### Density, volume per atom and formation energy of crystals of space group P4/mmm

Values of density, volume per atom and formation energy for 13 crystals of space group P4/mmm follow. They were calculated with PBE in Quantum ESPRESSO 7.5. Mean atomic masses follow from the formulas, not from the calculations.

| crystal | density (g/cm³) | mean atomic mass (u) | volume per atom (Å³) | formation energy (eV/atom) |
|---|---|---|---|---|
| Cs2NaScF6 | 4.01 | 44.78 | 18.5 | −3.2663 |
| Sr3ZrTi2O9 | 5.04 | 39.59 | 13.0 | −3.1620 |
| Sr3Hf2NbO9 | 6.79 | 57.12 | 14.0 | −3.1533 |
| Rb2Hf2O5 | 6.67 | 67.55 | 16.8 | −2.7353 |
| Ba2TaSnO6 | 7.38 | 67.03 | 15.1 | −2.5341 |
| Hf2InAgO6 | 8.25 | 67.57 | 13.6 | −2.1285 |
| HfGeO4 | 8.48 | 52.52 | 10.3 | −2.0661 |
| Ca2LiBiO4 | 4.97 | 45.01 | 15.0 | −1.7191 |
| BaCaCd2O4 | 5.82 | 58.28 | 16.6 | −1.6713 |
| KCuF2 | 3.71 | 35.16 | 15.8 | −1.5929 |
| LiAuF2 | 5.79 | 60.48 | 17.3 | −1.3481 |
| Mg2SnPCl3 | 3.03 | 43.52 | 23.8 | −1.0401 |
| Al4Ni3Pt | 7.79 | 59.89 | 12.8 | −0.7026 |

The volume per atom is largest for Mg2SnPCl3 (23.8 Å³) and smallest for HfGeO4 (10.3 Å³). Crystals with a higher density mostly have a smaller volume per atom. Rb2Hf2O5 is an exception: its density is higher than that of Ca2LiBiO4 (6.67 g/cm³ against 4.97 g/cm³), yet its volume per atom is larger (16.8 Å³ against 15.0 Å³). Heavier atoms make Rb2Hf2O5 denser than Ca2LiBiO4, although its volume per atom is larger. The mean atomic masses are 67.55 u and 45.01 u. Volumes from PBE tend to be slightly too large, which makes the densities slightly too low.